# Longitudinal speed of sound, Poisson's ratio, Debye temperature and formation energy of crystals of three elements

This table gives longitudinal speed of sound, Poisson's ratio, Debye temperature and formation energy for 7 crystals of three elements. Calculations done in GPAW at the PBEsol level.

| crystal | structure | longitudinal speed of sound (km/s) | Poisson's ratio | elastic Debye temperature (K) | formation energy (eV/atom) |
|---|---|---|---|---|---|
| GeSnO3 | cubic perovskite | 6.658 | 0.302 | 504.1 | -1.075 |
| PdPtTe2 | P-3m1 | 3.765 | 0.416 | 174.4 | -0.316 |
| Ga3InAs4 | P-43m | 4.533 | 0.263 | 294.2 | -0.269 |
| Zn3PbTe4 | Pm-3m | 3.514 | 0.297 | 213.2 | -0.115 |
| KPbCl3 | cubic perovskite | 3.321 | 0.344 | 165.4 | -1.443 |
| LiCdBi | half-Heusler | 2.984 | 0.294 | 180.5 | -0.261 |
| InNiBi | half-Heusler | 3.536 | 0.346 | 207.7 | -0.064 |

Largest value of formation energy is for InNiBi (-0.064 eV/atom). Smallest is for KPbCl3 (-1.443 eV/atom). Checked Debye temperature against formation energy. No clear relation in this set.